For 14 crystals that contain hydrogen, the volume per atom and density were calculated with PBE using VASP 6.6.1, and the results are given below.

| crystal | volume per atom (Å³) | density (g/cm³) |
|---|---|---|
| Bi3H (Cu3Au type) | 26.49 | 9.84 |
| WH3Cl4 (I4/m) | 22.58 | 3.02 |
| LaH (zinc blende) | 21.67 | 5.36 |
| Hf3H (P6_322) | 17.24 | 12.92 |
| TlSnH3 (F-43m) | 16.30 | 6.64 |
| NaH6 (P1) | 14.68 | 0.47 |
| Os3H8 (Pm-3m) | 13.20 | 6.62 |
| TmH2 (P6_3/mmc) | 10.44 | 9.06 |
| TlH3 (Cu3Au type) | 10.42 | 8.26 |
| SmH3 (Pmma) | 9.86 | 6.46 |
| SnH3 (Cu3Au type) | 9.29 | 5.44 |
| RhH3 (ReO3 type) | 9.24 | 4.76 |
| RbPtH6 (Pm-3m) | 8.61 | 6.91 |
| PbH6 (Im-3m) | 7.02 | 7.21 |

The density showed no clear dependence on volume per atom across the table. The workflow used the relation density = 1.6605 × mean atomic mass / volume per atom, with masses in u, volumes in Å³ and densities in g/cm³. The largest volume per atom was found for Bi3H, at 26.49 Å³. The smallest volume per atom belonged to PbH6, at 7.02 Å³.